The mean nearest-neighbour distance, effective electron mass, density and minimum direct gap of crystals of three elements

In the table that follows, 8 crystals of three elements are listed together with their mean nearest-neighbour distance, effective electron mass, density and minimum direct gap, as calculated with PBE+D3 in VASP.

```
crystal,mean nearest-neighbour distance (Å),electron mass (mₑ),density (g/cm³),minimum direct gap (eV)
ZnCd3Se4 (P-43m),2.54,0.07,5.508,0.70
Ga3InS4 (P3m1),2.40,0.18,4.069,1.22
In5AsP4 (I-4),2.57,0.03,4.851,0.35
Sr2CdP2 (Ibam),2.82,0.93,4.324,1.01
ZnCd3S4 (P-43m),2.42,0.14,4.652,1.30
Al3SbAs2 (I-4m2),2.52,0.12,3.871,1.14
AlGa3O6 (R3),1.92,0.27,5.743,3.33
Ga4Te3Se (P3m1),2.54,0.11,5.196,0.32
```

- Among the crystals listed, Sr2CdP2 has the largest mean nearest-neighbour distance, at 2.82 Å, whereas the smallest mean nearest-neighbour distance, 1.92 Å, belongs to AlGa3O6.
- In general, a larger minimum direct gap is accompanied by a smaller mean nearest-neighbour distance, although the relation is not strict.
- The tendency does not hold for Sr2CdP2 and Ga4Te3Se. Here Sr2CdP2 has the larger minimum direct gap (1.01 eV, against 0.32 eV for Ga4Te3Se), but its mean nearest-neighbour distance, 2.82 Å, is larger than the 2.54 Å found for Ga4Te3Se.